Films that contain aluminium: mean nearest-neighbour distance, surface energy, work function and density of states near the Fermi level

The table below lists the mean nearest-neighbour distance, surface energy, work function and density of states near the Fermi level of 10 films that contain aluminium. All values were calculated with PBE in VASP 6.6.1.

| crystal | crystal structure | film | mean nearest-neighbour distance (Å) | surface energy (J/m²) | work function (eV) | DOS within 0.2 eV of the Fermi level (states/eV per atom) |
|---|---|---|---|---|---|---|
| AlRh(110) | CsCl type | 8.5 Å | 2.55 | 1.83 | 4.818 | 0.4 |
| AlPd(001) | P2_13 | 9.8 Å | 2.57 | 1.36 | 4.347 | 0.3 |
| Zr3Al(111) | Cu3Au type | 5.1 Å | 2.93 | 1.67 | 3.969 | 2.0 |
| AlCo(11-20) | R-3m | 8.1 Å | 2.44 | 1.81 | 4.100 | 0.9 |
| AlCu(100) | C2/m | 15.9 Å | 2.47 | 1.48 | 3.999 | 0.3 |
| AlIn2P3(10-10) | P-3m1 | 13.2 Å | 2.54 | 0.46 | 4.502 | 0.3 |
| Al2AgPd(110) | Heusler | 8.9 Å | 2.65 | 0.81 | 4.491 | 0.3 |
| TiAl3(100) | I4/mmm | 11.5 Å | 2.72 | 1.80 | 4.341 | 0.6 |
| Al3Rh(110) | P4/mmm | 10.1 Å | 2.63 | 1.47 | 4.490 | 0.6 |
| TiAl2(001) | I4_1/amd | 12.0 Å | 2.73 | 1.59 | 4.253 | 0.5 |

When the crystals were compared, those with a higher surface energy mostly also had a higher density of states near the Fermi level. This did not hold for AlRh(110) and Zr3Al(111). The surface energy of AlRh(110) was higher, 1.83 J/m² against 1.67 J/m², yet its density of states near the Fermi level was lower, 0.4 states/eV per atom against 2.0 states/eV per atom.